Here you find calculated density of states near the Fermi level and volume per atom for 16 crystals that contain iridium. The method is optB88-vdW, and the program is VASP 6.6.1. Note the difference: the mean atomic mass is not computed. It is fixed by the formula.

| crystal | DOS within 0.2 eV of the Fermi level (states/eV per atom) | mean atomic mass (u) | volume per atom (Å³) |
|---|---|---|---|
| LiAl2Ir (Heusler) | 0.4 | 63.3 | 13.78 |
| IrWO4 (Cmmm) | 0.3 | 73.3 | 11.30 |
| IrO2 (rutile) | 0.5 | 74.7 | 10.95 |
| Al2CuIr (P4/mmm) | 0.3 | 77.4 | 13.53 |
| AlCuAgIr (P3m1) | 0.4 | 97.7 | 14.82 |
| Cu2Ir (CdI2 type) | 0.7 | 106.4 | 13.11 |
| PdIrGe2 (Pmc2_1) | 0.2 | 111.0 | 16.53 |
| Mn3AlIr4 (Im-3m) | 0.7 | 120.1 | 13.95 |
| In2CuIr (P4/mmm) | 0.5 | 121.4 | 17.39 |
| LiIr2Sn (Heusler) | 0.3 | 127.5 | 15.07 |
| Cu2PtIr (R3m) | 1.0 | 128.6 | 13.80 |
| GaIr (Pnma) | 0.5 | 131.0 | 15.26 |
| IrMo (Pmma) | 0.7 | 144.1 | 15.06 |
| IrW (Pmma) | 0.6 | 188.0 | 15.24 |
| TaIr3 (P6_3/mmc) | 0.4 | 189.4 | 15.20 |
| TaIr3 (Cu3Au type) | 0.4 | 189.4 | 15.20 |

In2CuIr has the largest volume per atom in the table, with 17.39 Å³. IrO2 has the smallest volume per atom, with 10.95 Å³. Compare the volume per atom and mean atomic mass columns. Mostly, where the volume per atom is larger, the mean atomic mass is higher too.

Not all crystals follow it. PdIrGe2 has a larger volume per atom than IrMo, 16.53 Å³ versus 15.06 Å³. Its mean atomic mass, however, is lower: 111.0 u versus 144.1 u. For LiIr2Sn and IrW, the volume per atom is close: 15.07 Å³ versus 15.24 Å³. The mean atomic mass is not close: 127.5 u versus 188.0 u.